# Calculated elastic constant C44, band gap and elastic constant C12 of crystals that contain arsenic

The table below gives the elastic constant C44, band gap and elastic constant C12 of 7 crystals that contain arsenic. All values were calculated with r2SCAN in VASP.

| crystal | structure | C44 (GPa) | band gap (eV) | C12 (GPa) |
|---|---|---|---|---|
| Al2GaAs3 | I-4m2 | 61.21 | 1.74 | 26.8 |
| BAs | zinc blende | 157.35 | 1.38 | 68.2 |
| MgGeAs2 | I-42d | 42.08 | 1.19 | 44.3 |
| Si3As4 | P-43m | 57.73 | 0.66 | 43.6 |
| GaIn5As6 | P31m | 25.33 | 0.18 | 42.9 |
| InBAsN | P3m1 | 43.67 | 0.00 | 66.4 |
| TlAs | zinc blende | 30.07 | 0.00 | 37.2 |

If one sorts the crystals by elastic constant C44, the band gap mostly increases along with it: a higher elastic constant C44 tends to come with a larger band gap. One exception is InBAsN. Its elastic constant C44 is higher than that of GaIn5As6 (43.67 GPa against 25.33 GPa), and still its band gap, at 0.00 eV, is smaller than that of GaIn5As6, at 0.18 eV.